This entry collects effective hole mass and density for 9 crystals that contain germanium. The values come from rVV10 calculations carried out in the unnamed plane-wave code.

| crystal | structure | hole mass (mₑ) | density (g/cm³) |
|---|---|---|---|
| HfTa2GeO8 | Pmm2 | 1.76 | 8.6 |
| Ge3Sn2Pb3Te2Se6 | Cm | 0.46 | 6.4 |
| Ge4PbTe4S | R3m | 0.34 | 5.9 |
| GeBi2Sb2S7 | P3m1 | 0.41 | 5.3 |
| ZnGeSn2O4 | Pm | 0.70 | 5.2 |
| GeSe | Pnma | 0.42 | 5.0 |
| MgGe3O4 | Amm2 | 1.65 | 4.2 |
| Si3GeSn2C6 | P-62m | 0.57 | 3.8 |
| SiGeS4 | I4_1/a | 1.00 | 2.9 |

The density is highest for HfTa2GeO8, at 8.6 g/cm³, and lowest for SiGeS4, at 2.9 g/cm³. No clear trend links the density to the effective hole mass among these crystals.